Computed outward shift of the neighbours and maximum shift of a host atom of point defects in crystals that contain oxygen

We calculated outward shift of the neighbours and maximum shift of a host atom for 7 point defects in crystals that contain oxygen with PET-OMat-S+D3(BJ) in UPET, and the results are collected in the table below.

| crystal | crystal structure | defect | mean outward shift of neighbours (Å) | max. shift of a host atom (Å) |
|---|---|---|---|---|
| NiO2 | P-3m1 | Ni vacancy, cell of 26 atoms | 0.013 | 0.04 |
| MgZnO2 | P3m1 | Mg-on-Zn antisite (site 1 of 2), cell of 32 atoms | −0.020 | 0.05 |
| Mg4SiGeO8 | P3m1 | Mg vacancy (site 2 of 2), cell of 27 atoms | 0.064 | 0.07 |
| Li2AlFeO4 | Pmn2_1 | Fe-on-Al antisite, cell of 32 atoms | 0.114 | 0.13 |
| AgCNO | Cmcm | C-on-N antisite, cell of 32 atoms | 0.038 | 0.14 |
| MgZn4Cd3O8 | P3m1 | Zn vacancy (site 1 of 2), cell of 31 atoms | 0.225 | 0.29 |
| YV2InO8 | I-4 | V vacancy (site 2 of 2), cell of 23 atoms | 0.272 | 0.34 |

Sorting by outward shift of the neighbours mostly sorts by maximum shift of a host atom as well: crystals with a larger outward shift of the neighbours generally show a larger maximum shift of a host atom. Compare the Ni vacancy in NiO2 with the Mg-on-Zn antisite in MgZnO2: the Ni vacancy in NiO2 has the larger outward shift of the neighbours, 0.013 Å against −0.020 Å, and still its maximum shift of a host atom is smaller, 0.04 Å against 0.05 Å. The maximum shift of a host atom is largest for the V vacancy in YV2InO8, at 0.34 Å, and smallest for the Ni vacancy in NiO2, at 0.04 Å.